Crystals of space group Cmcm: density, mean nearest-neighbour distance and formation energy

Each row of the table belongs to one of 17 crystals of space group Cmcm and shows its density, mean nearest-neighbour distance and formation energy, as Quantum ESPRESSO 7.5 calculates them with PBE. PBE usually gives volumes slightly larger than measured, and so densities slightly too low.

```
crystal	density (g/cm³)	mean nearest-neighbour distance (Å)	formation energy (eV/atom)
LiBF4	2.22	1.508	-2.95
Na3TiF8	2.45	2.018	-2.82
K4As3	2.65	3.013	-0.43
K2AgP	3.10	2.916	-0.37
BaSi6	3.60	2.523	-0.09
CaTiO3	3.94	2.056	-3.14
CaTi2O4	4.34	2.060	-2.96
TaNbO5	4.38	1.917	-2.64
SrCuO2	5.16	2.050	-1.72
VB	5.65	2.011	-0.86
ScZr3N	5.72	2.397	-0.73
Ti3Sn	6.05	2.836	-0.30
YScInN3	6.10	2.286	-1.05
NaHg	6.97	3.167	-0.26
La3ReO8	7.05	2.089	-2.82
Hf3Ni2Si3	9.97	2.460	-0.87
AgAu2	15.55	2.922	-0.05
```

The smallest mean nearest-neighbour distance belongs to LiBF4 (1.508 Å), the largest mean nearest-neighbour distance to NaHg (3.167 Å). The mean nearest-neighbour distance and the formation energy tend to rise together: a larger mean nearest-neighbour distance usually comes with a higher formation energy. Compare La3ReO8 with VB: the mean nearest-neighbour distance is 2.089 Å for La3ReO8 and 2.011 Å for VB, while the formation energy is -2.82 eV/atom and -0.86 eV/atom. So the crystal with the larger mean nearest-neighbour distance here has the lower formation energy.